Calculated band gaps of crystals that contain beryllium

For 7 crystals that contain beryllium, the table gives the band gaps as obtained from r2SCAN+D3(BJ) calculations carried out with VASP. The geometries entering these calculations come from an earlier relaxation with r2SCAN. No calculation enters the mean atomic mass. It follows from the formula of each crystal.

| crystal | mean atomic mass (u) | band gap (eV) |
|---|---|---|
| BeSnTeC (I2_12_12_1) | 67 | 0.000 |
| Be2SeS (I-42d) | 32 | 3.279 |
| MgBe3O4 (I-42m) | 14 | 6.702 |
| BeSnSb2 (I-42d) | 93 | 0.279 |
| BePbTeC (I2_12_12_1) | 89 | 0.000 |
| ZnBeTeS (R3m) | 59 | 1.338 |
| Be3HgSe2S2 (Pmm2) | 56 | 1.827 |

There is a general tendency in the table for the mean atomic mass to be lower when the band gap is larger. BeSnSb2 and BeSnTeC go against this trend. BeSnSb2 has the larger band gap of the two (0.279 eV against 0.000 eV), yet its mean atomic mass, 93 u, is higher than that of BeSnTeC, 67 u.